## Crystals that contain aluminium: calculated mean nearest-neighbour distance and maximum zone-centre phonon frequency without LO shift

For 10 crystals that contain aluminium, the table gives the mean nearest-neighbour distance and maximum zone-centre phonon frequency without LO shift as we calculate them with CHGNet 0.3.0+D3(BJ), using the chgnet package. The formula alone gives the mean atomic mass, so this column is not a calculated result.

| crystal | structure | mean atomic mass (u) | mean nearest-neighbour distance (Å) | max. phonon at Γ, no LO shift (cm⁻¹) |
|---|---|---|---|---|
| AlInAs2 | R3m | 72.91 | 2.493 | 236.83 |
| GaAlSb2 | R3m | 85.06 | 2.640 | 280.45 |
| Al4SbAsP2 | Pmm2 | 45.82 | 2.399 | 378.49 |
| Al4Te2SeS | P3m1 | 59.27 | 2.508 | 419.53 |
| Sc2AlN3 | Immm | 26.49 | 2.107 | 543.44 |
| LiAlO2 | R-3m | 16.48 | 1.963 | 645.02 |
| Al2GaN3 | P3m1 | 27.62 | 1.897 | 718.00 |
| ScAl2N3 | P3m1 | 23.49 | 1.919 | 749.97 |
| YAl2N3 | P3m1 | 30.82 | 1.944 | 760.04 |
| Sc3Al3WO12 | R3 | 31.14 | 1.921 | 868.74 |

AlInAs2 gives the lowest maximum zone-centre phonon frequency without LO shift we find in this table, 236.83 cm⁻¹, while Sc3Al3WO12 gives the highest maximum zone-centre phonon frequency without LO shift, 868.74 cm⁻¹. As a tendency, the table pairs a larger mean nearest-neighbour distance with a lower maximum zone-centre phonon frequency without LO shift. YAl2N3 and Al2GaN3 go against this tendency. The mean nearest-neighbour distance of YAl2N3 is larger (1.944 Å against 1.897 Å), yet its maximum zone-centre phonon frequency without LO shift is higher (760.04 cm⁻¹ against 718.00 cm⁻¹).